**Table of crystals of space group Fm-3m with their computed formation energy, Young's modulus and electronic permittivity**

The table below lists 17 crystals of space group Fm-3m with their formation energy, Young's modulus and electronic permittivity. All of these values come from PBEsol calculations run in VASP 6.6.1.

```
crystal    formation energy (eV/atom)  Young's modulus (GPa)  electronic relative permittivity
Cs2ZrBr6                       −1.833                   15.6                               3.6
Ba2LaTaO6                      −3.178                  130.8                               4.7
Cs2GeCl6                       −1.493                   15.9                               3.0
Ba2HfTiO6                      −3.352                  272.9                               5.6
SrTi2PbO6                      −2.844                  270.2                               7.5
CaSiF6                         −3.534                   75.0                               1.8
Cs2NbSbO6                      −1.927                  278.7                               5.9
KLiTa2O6                       −2.697                  301.4                               5.4
CsKMg2F6                       −3.262                  110.2                               2.3
Ba2ZrTiO6                      −3.310                  262.3                               5.7
TiSiPb2O6                      −2.237                  281.0                               7.4
Sr2VGaO6                       −2.660                  257.4                               6.3
RbKMg2F6                       −3.305                  116.9                               2.2
LuScAl2O6                      −3.133                  356.1                               5.6
K2TaSbO6                       −2.222                  304.4                               4.6
Rb2SiF6                        −3.197                   23.4                               2.0
Ba2TaGaO6                      −2.875                  231.2                               4.9
```

As a rough pattern, crystals with a higher electronic permittivity also tend to have a higher Young's modulus, though not every pair follows it. One pair that breaks the pattern is Sr2VGaO6 and K2TaSbO6. The electronic permittivity of Sr2VGaO6 is 6.3 and that of K2TaSbO6 is 4.6, yet the Young's modulus of Sr2VGaO6, 257.4 GPa, is lower than the 304.4 GPa of K2TaSbO6.